Calculations with PBEsol in VASP give the volume per atom, formation energy, density and density of states near the Fermi level shown here. The set holds 17 crystals of space group Imm2 that contain carbon.

<table>
<tr><th>crystal</th><th>volume per atom (Å³)</th><th>formation energy (eV/atom)</th><th>density (g/cm³)</th><th>DOS within 0.2 eV of the Fermi level (states/eV per atom)</th></tr>
<tr><td>GePb3C2</td><td>22.256</td><td>1.154</td><td>8.931</td><td>0.16</td></tr>
<tr><td>Si4SnC</td><td>18.290</td><td>0.348</td><td>3.678</td><td>0.24</td></tr>
<tr><td>GeSn5C4</td><td>17.910</td><td>0.730</td><td>6.622</td><td>0.09</td></tr>
<tr><td>Si9C</td><td>17.700</td><td>0.105</td><td>2.484</td><td>0.04</td></tr>
<tr><td>NbSi2Ge2C</td><td>17.521</td><td>0.244</td><td>4.839</td><td>0.37</td></tr>
<tr><td>TaSi2Ge2C</td><td>17.503</td><td>0.269</td><td>6.236</td><td>0.33</td></tr>
<tr><td>Hf2TaC</td><td>16.156</td><td>-0.136</td><td>14.131</td><td>0.74</td></tr>
<tr><td>Hf2GeC</td><td>14.960</td><td>-0.225</td><td>12.255</td><td>0.68</td></tr>
<tr><td>SiGeC</td><td>14.137</td><td>0.403</td><td>4.414</td><td>0.11</td></tr>
<tr><td>Si5GeC4</td><td>11.815</td><td>-0.007</td><td>3.670</td><td>0.10</td></tr>
<tr><td>GeSn2C7</td><td>11.331</td><td>0.993</td><td>5.776</td><td>0.14</td></tr>
<tr><td>Ta3NbWC5</td><td>10.823</td><td>-0.494</td><td>13.495</td><td>0.37</td></tr>
<tr><td>TaNbWC3</td><td>10.723</td><td>-0.383</td><td>12.743</td><td>0.39</td></tr>
<tr><td>TaNb2CN2</td><td>10.723</td><td>-1.037</td><td>10.499</td><td>0.37</td></tr>
<tr><td>TiTaVC3</td><td>9.924</td><td>-0.711</td><td>8.807</td><td>0.38</td></tr>
<tr><td>TiTaSiC3</td><td>9.846</td><td>-0.233</td><td>8.234</td><td>0.27</td></tr>
<tr><td>Ti2Mo2CN3</td><td>9.810</td><td>-0.992</td><td>7.229</td><td>0.36</td></tr>
</table>

Density spans from 2.484 g/cm³ for Si9C to 14.131 g/cm³ for Hf2TaC. So Hf2TaC has the highest density and Si9C the lowest density. As a rule, a higher density of states near the Fermi level goes with a higher density. Some crystals may not follow it. NbSi2Ge2C goes against this. Its density of states near the Fermi level is higher than that of GePb3C2, 0.37 states/eV per atom against 0.16 states/eV per atom. Yet its density is lower: 4.839 g/cm³ against 8.931 g/cm³. A mean density of 4.794 g/cm³ holds for the 7 crystals that contain silicon. The remaining crystals average 10.049 g/cm³.